Density of states near the Fermi level and Poisson's ratio for a set of crystals that contain cadmium

What follows is a table of 10 crystals that contain cadmium with their density of states near the Fermi level and Poisson's ratio, each value calculated with PBEsol in VASP 6.6.1.

| crystal | DOS within 0.2 eV of the Fermi level (states/eV per atom) | Poisson's ratio |
|---|---|---|
| V3CdN (Pm-3m) | 1.44 | 0.3900 |
| ZrCd2 (cubic Laves) | 1.35 | 0.2941 |
| ZrCd3 (Cu3Au type) | 0.79 | 0.3235 |
| CdCoNiGe (P4mm) | 0.57 | 0.3318 |
| YCdPt (I4mm) | 0.38 | 0.3509 |
| MgCd3 (Cu3Au type) | 0.37 | 0.3997 |
| Li2CdAg (F-43m) | 0.36 | 0.3813 |
| MgCdAg2 (Heusler) | 0.26 | 0.3686 |
| Cs2CdPbH6 (Fm-3m) | 0.11 | 0.2346 |
| CdPbP2 (P-4m2) | 0.10 | 0.3205 |

The Poisson's ratio and the density of states near the Fermi level do not seem to be connected in any obvious way here. Of all the crystals in the table, MgCd3 has the highest Poisson's ratio, at 0.3997, while Cs2CdPbH6 has the lowest, at 0.2346.